The longitudinal speed of sound, elastic constant C11, Debye temperature and formation energy shown here were calculated for 12 crystals of space group R-3m with the unnamed code at the PBEsol level.

| crystal | longitudinal speed of sound (km/s) | C11 (GPa) | elastic Debye temperature (K) | formation energy (eV/atom) |
|---|---|---|---|---|
| Ca3La3Pb2 | 3.3 | 76.3 | 206 | -0.380 |
| BaHfAs2 | 4.0 | 114.0 | 259 | -1.076 |
| Sr3V2O8 | 5.5 | 122.8 | 392 | -2.934 |
| Y2Ni3S2 | 5.0 | 147.2 | 348 | -0.882 |
| KAsO2 | 6.1 | 172.1 | 469 | -1.098 |
| ZrTaGe2 | 4.9 | 222.1 | 320 | -0.404 |
| ZrTaSi2 | 5.4 | 223.8 | 353 | -0.436 |
| AuPt | 3.8 | 341.2 | 217 | 0.030 |
| Ga4InN5 | 7.2 | 422.5 | 639 | -0.052 |
| ZrTaC2 | 7.3 | 550.9 | 642 | -0.860 |
| IrMo | 5.9 | 583.8 | 443 | -0.124 |
| VMoC2 | 9.0 | 601.1 | 811 | -0.244 |

VMoC2 and Ca3La3Pb2 mark the two ends of the range in Debye temperature, with 811 K and 206 K. The order by longitudinal speed of sound and the order by Debye temperature are identical, without exception. The series ZrTaC2 642 K, ZrTaSi2 353 K, ZrTaGe2 320 K replaces one element by the one below it in its group, and the Debye temperature decreases every time.